Below: mean nearest-neighbour distances for 11 crystals that contain tungsten, as calculated with vdW-DF in SIESTA. Mean atomic masses were taken from the formulas, not from the calculations.

| crystal | structure | mean atomic mass (u) | mean nearest-neighbour distance (Å) |
|---|---|---|---|
| WMoO6 | P4mm | 47.0 | 1.83 |
| WMoO5 | Amm2 | 51.4 | 1.92 |
| WSi2C3 | P3m1 | 46.0 | 1.94 |
| Ti2Cu3IrW2 | I4mm | 105.8 | 2.64 |
| TaRuW2 | F-43m | 162.4 | 2.78 |
| Ti2NiCu3W2 | I4mm | 89.1 | 2.62 |
| IrWO5 | Amm2 | 65.2 | 1.92 |
| Ti2NbWO8 | Pm | 41.7 | 1.99 |
| Nb3W4Mo | Cmm2 | 138.8 | 2.78 |
| TaVW2 | Pmmm | 149.9 | 2.77 |
| Ti2CoCu3W2 | I4mm | 89.1 | 2.58 |

A higher mean atomic mass tended to go with a larger mean nearest-neighbour distance in this table. WMoO5 and Ti2NbWO8 were one exception. Although WMoO5 had the higher mean atomic mass (51.4 u, against 41.7 u for Ti2NbWO8), its mean nearest-neighbour distance of 1.92 Å was smaller than the 1.99 Å of Ti2NbWO8.